The table lists the minimum direct gap, ionisation energy, layer spacing and mean nearest-neighbour distance of 8 sheets that contain bromine, calculated with rVV10 in the unnamed plane-wave code.

```
crystal,form,minimum direct gap (eV),ionisation energy (eV),layer spacing (Å),mean nearest-neighbour distance (Å)
BiBrO,3 layers,2.3,7.3,8.265,2.652
PbBr2,5 layers,2.3,6.9,6.232,3.083
InBiI2Br4,2 layers,2.1,6.7,6.532,2.833
GePbI2Br2,2 layers,2.1,6.4,6.653,2.987
GeSnI2Br2,3 layers,1.7,6.0,6.652,2.975
NbBr2O,2 layers,1.0,5.8,6.713,2.258
Ge2BrN,2 layers,1.2,5.7,10.706,2.200
MoTe4Br,2 layers,0.9,5.1,6.705,2.811
```

Crystals with a larger minimum direct gap tend to have a higher ionisation energy. Ge2BrN and NbBr2O run counter to this trend. The minimum direct gap is 1.2 eV for Ge2BrN and 1.0 eV for NbBr2O, whereas the ionisation energy is 5.7 eV and 5.8 eV, so that the ionisation energy of Ge2BrN is lower despite its larger minimum direct gap.